### Table of lattice parameter b and minimum optical phonon frequency for crystals of space group P2_1 that contain ruthenium

Table lists 9 crystals of space group P2_1 that contain ruthenium with lattice parameter b and minimum optical phonon frequency, calculated with SevenNet-l3i5 in SevenNet.

```json
[
  {"crystal": "CoRuSi2", "b (Å)": 4.601, "min. optical phonon at Γ (cm⁻¹)": 111.31},
  {"crystal": "NiRuSi2", "b (Å)": 4.630, "min. optical phonon at Γ (cm⁻¹)": 106.19},
  {"crystal": "NiRuSiGe", "b (Å)": 4.649, "min. optical phonon at Γ (cm⁻¹)": 102.22},
  {"crystal": "PdRuSi2", "b (Å)": 4.761, "min. optical phonon at Γ (cm⁻¹)": 91.85},
  {"crystal": "Al2NiRu", "b (Å)": 4.766, "min. optical phonon at Γ (cm⁻¹)": 113.39},
  {"crystal": "Ru4Si3Ge", "b (Å)": 4.800, "min. optical phonon at Γ (cm⁻¹)": 74.06},
  {"crystal": "Ru2SiGe", "b (Å)": 4.834, "min. optical phonon at Γ (cm⁻¹)": 99.02},
  {"crystal": "NiRuGe2", "b (Å)": 4.973, "min. optical phonon at Γ (cm⁻¹)": 84.97},
  {"crystal": "Ru2BSb", "b (Å)": 5.235, "min. optical phonon at Γ (cm⁻¹)": 76.25}
]
```

Crystals with a higher minimum optical phonon frequency mostly have a smaller lattice parameter b. Al2NiRu and NiRuSi2 go against the trend. Minimum optical phonon frequency: 113.39 cm⁻¹ and 106.19 cm⁻¹. Lattice parameter b: 4.766 Å and 4.630 Å, so the lattice parameter b of Al2NiRu is larger.